**Computed band gap, Young's modulus and bulk modulus for crystals of space group C2/m**

The table below lists the band gap, Young's modulus and bulk modulus of 6 crystals of space group C2/m, all calculated with PBE+D3 in CP2K 2026.2.

| crystal | band gap (eV) | Young's modulus (GPa) | bulk modulus (GPa) |
|---|---|---|---|
| Ge5Pb | 0.000 | 72.4 | 46 |
| Zn3Bi2S2Cl8 | 2.543 | 36.4 | 33 |
| Bi4PIO4 | 0.269 | 78.8 | 48 |
| Cd3Bi2S2Cl8 | 2.582 | 29.7 | 29 |
| Bi4PBrO4 | 0.257 | 80.7 | 51 |
| As | 0.000 | 103.7 | 81 |

A higher bulk modulus tended to go with a smaller band gap in this table. One case ran the other way: Bi4PBrO4, with the higher bulk modulus (51 GPa against 46 GPa for Ge5Pb), had a band gap of 0.257 eV, larger than the 0.000 eV of Ge5Pb.